**Crystals that contain ruthenium: Fermi velocity, density of states near the Fermi level and formation energy**

This table summarizes Fermi velocity, density of states near the Fermi level and formation energy of 7 crystals that contain ruthenium, as computed at the rev-vdW-DF2 level with VASP.

| crystal | structure | mean Fermi velocity (×10⁵ m/s) | DOS within 0.2 eV of the Fermi level (states/eV per atom) | formation energy (eV/atom) |
|---|---|---|---|---|
| RuPbN2 | R3m | 2.36 | 0.64 | 0.53 |
| CoRu2Sn | Heusler | 1.92 | 1.68 | 0.17 |
| Nb2CuRu | P4/mmm | 3.19 | 0.82 | −0.02 |
| NbRu | CsCl type | 3.34 | 1.59 | −0.17 |
| TaCuRhRu | P4mm | 3.90 | 0.44 | −0.28 |
| TiTaRhRu | P4mm | 3.66 | 0.82 | −0.55 |
| TaAlRhRu | P4mm | 4.33 | 0.60 | −0.65 |

We find the lowest density of states near the Fermi level for TaCuRhRu, 0.44 states/eV per atom, and the highest for CoRu2Sn, 1.68 states/eV per atom. Where the Fermi velocity is higher, the density of states near the Fermi level is usually lower. For NbRu and RuPbN2, the trend is reversed: 3.34 ×10⁵ m/s against 2.36 ×10⁵ m/s in Fermi velocity, but 1.59 states/eV per atom against 0.64 states/eV per atom in density of states near the Fermi level, so the density of states near the Fermi level of NbRu is higher. The 3 crystals that contain tantalum have a mean density of states near the Fermi level of 0.62 states/eV per atom, the others 1.18 states/eV per atom.